### Crystals that contain nitrogen, calculated formation energy and minimum optical phonon frequency

Below are the formation energy and minimum optical phonon frequency of 11 crystals that contain nitrogen, as calculated using r2SCAN+D3(BJ) in the unnamed code.

```
crystal,structure,formation energy (eV/atom),min. optical phonon at Γ (cm⁻¹)
GaAlN2,P-4m2,-1.1711,264.20
Sr2SiGeN4,I-4,-1.0936,135.75
Cd2SiGeN4,I-4,-0.4568,123.90
SiGeSnN4,P2_1/m,-0.3981,91.38
Zn2GeSnN4,Pc,-0.2512,107.60
H5C5N3O,P-1,-0.1976,54.44
CuCNO,P6_3mc,-0.1595,-86.88
AgNO2,Imm2,-0.1549,38.29
H4C9N2O,C2/m,-0.0670,54.67
CuSeCN,P6_3mc,0.2638,17.42
AlBSbN,P-6m2,0.3034,-220.57
```

Crystals whose formation energy is higher mostly show a lower minimum optical phonon frequency. H4C9N2O and CuCNO are an exception: the formation energy of H4C9N2O is higher (-0.0670 eV/atom against -0.1595 eV/atom), but its minimum optical phonon frequency of 54.67 cm⁻¹ is higher than that of CuCNO (-86.88 cm⁻¹). GaAlN2 shows the highest minimum optical phonon frequency in the table, at 264.20 cm⁻¹, whilst AlBSbN shows the lowest, at -220.57 cm⁻¹. For clarity, any negative phonon frequency listed in the table stands for an imaginary mode and signifies that the structure is not stable in this form.